### Summary of minimum direct gap and electron affinity in films that contain tellurium

For 16 films that contain tellurium, we calculated the minimum direct gap and electron affinity with r2SCAN, using VASP, and collect the results here. Prior to these calculations, each structure was relaxed using PBE.

```
crystal,crystal structure,film,minimum direct gap (eV),electron affinity (eV)
GaInTe2(11-20),R-3m,8.6 Å,0.6,4.9
Sc2GeTe2Se2(100),Imm2,8.6 Å,0.7,4.0
Ge3TeSeS(010),Cm,10.0 Å,0.9,4.3
Sb4Te5Se(010),C2/m,8.5 Å,1.1,4.1
GeSnTeS(010),Cm,8.4 Å,1.2,3.9
Ge2TeS(010),Cm,8.1 Å,1.3,4.0
Zn3TeSe2(10-10),–,"10 Å, Te at the surface",1.5,3.6
Cd3TeSeS(100),Imm2,6.6 Å,1.6,4.0
Pb5TeS4(010),C2/m,4.3 Å,1.9,3.1
Si7Te2S12(110),–,"14 Å, Te at the surface",1.9,4.2
LiInTe2(110),I-42d,9.2 Å,2.0,3.8
ZnTe(11-20),wurtzite,10.9 Å,2.3,3.2
Cd5Te4S(11-20),R3m,4.6 Å,2.4,3.4
MgPbTeSe(11-20),R3m,4.3 Å,2.5,3.2
Na2Te(110),–,"8 Å, Na at the surface",2.5,2.4
TeO2(010),P2_12_12_1,10.2 Å,3.4,2.8
```

The largest electron affinity in the table belongs to GaInTe2(11-20) (4.9 eV), the smallest to Na2Te(110) (2.4 eV). Crystals with a larger minimum direct gap tend to have a smaller electron affinity. Compare Si7Te2S12(110) and GeSnTeS(010): Si7Te2S12(110) has the larger minimum direct gap, 1.9 eV against 1.2 eV, yet its electron affinity of 4.2 eV is larger than the 3.9 eV found for GeSnTeS(010).